Here we compare 6 point defects in crystals that contain oxygen. We calculate their maximum atomic spin moment and maximum gap near the Fermi level with RPBE, using SIESTA.

| crystal | crystal structure | defect | max. spin moment of an atom (μB) | max. gap near the Fermi level (eV) |
|---|---|---|---|---|
| Zr3HfO8 | Pmm2 | Bi-doped, cell of 24 atoms | 0.14 | 3.261 |
| Sr2ZrSnO6 | I4/m | Sr vacancy, cell of 29 atoms | 0.18 | 3.323 |
| Si5P6O25 | R-3 | Si vacancy (site 3 of 3), cell of 35 atoms | 0.69 | 5.101 |
| Ta2O5 | Pbam | Ta interstitial, cell of 29 atoms | 0.73 | 1.764 |
| CaCdH4O4 | – | H vacancy (site 2 of 2), sheet, cell of 19 atoms | 0.83 | 2.486 |
| SnO2 | P4_2/mnm | V-doped, cell of 24 atoms | 0.95 | 0.587 |

On the whole, the crystals with the larger maximum atomic spin moment have the smaller maximum gap near the Fermi level. Compare the Si vacancy in Si5P6O25 and Bi-doped Zr3HfO8. The maximum atomic spin moment of the Si vacancy in Si5P6O25 is larger, 0.69 μB against 0.14 μB, but its maximum gap near the Fermi level is larger: 5.101 eV against 3.261 eV.